This table gives density of states near the Fermi level and work function for 17 films that contain niobium, all values calculated with r2SCAN in VASP 6.6.1. Structural relaxation preceded the calculations and was done with PBEsol.

```
crystal	crystal structure	film	DOS within 0.2 eV of the Fermi level (states/eV per atom)	work function (eV)
NbAs2(110)	I4/mmm	9.6 Å	0.36	4.273
NbPSe(100)	Immm	3.4 Å	0.79	4.293
HfNb3N4(10-10)	–	10 Å, Hf at the surface	0.31	4.010
NbN(11-20)	WC type	4.4 Å	0.80	3.821
Nb2Te3(010)	C2/m	7.3 Å	0.41	4.636
Ta2NbN3(010)	Imm2	4.5 Å	0.58	4.292
NbSi2(0001)	P6_222	10.9 Å	0.72	4.062
TiNbGe4(110)	F222	8.6 Å	0.61	4.103
Hf4NbC5(110)	I4/mmm	6.9 Å	0.15	3.658
Ta2NbSi6(001)	C222	19.7 Å	0.52	4.152
Nb3VN4(11-20)	P-6m2	7.3 Å	0.44	3.943
ZrHfNbN3(110)	I4mm	4.5 Å	0.43	2.807
TaNb3N4(100)	Imm2	5.9 Å	0.60	4.216
Nb3V(100)	Pmma	8.0 Å	1.00	3.545
NbWSi4(001)	I4_1/amd	12.0 Å	0.36	4.335
NbIr(101)	–	9 Å, Nb at the surface	0.81	4.623
Nb2GeAsP2(100)	–	8 Å, Ge at the surface	0.44	3.930
```

Among these crystals the density of states near the Fermi level is highest for Nb3V(100) (1.00 states/eV per atom) and lowest for Hf4NbC5(110) (0.15 states/eV per atom). Across the table, work function does not follow density of states near the Fermi level in any evident way. The density of states near the Fermi level of NbN(11-20) (0.80 states/eV per atom) is close to that of NbIr(101) (0.81 states/eV per atom), while the work function is 3.821 eV and 4.623 eV respectively.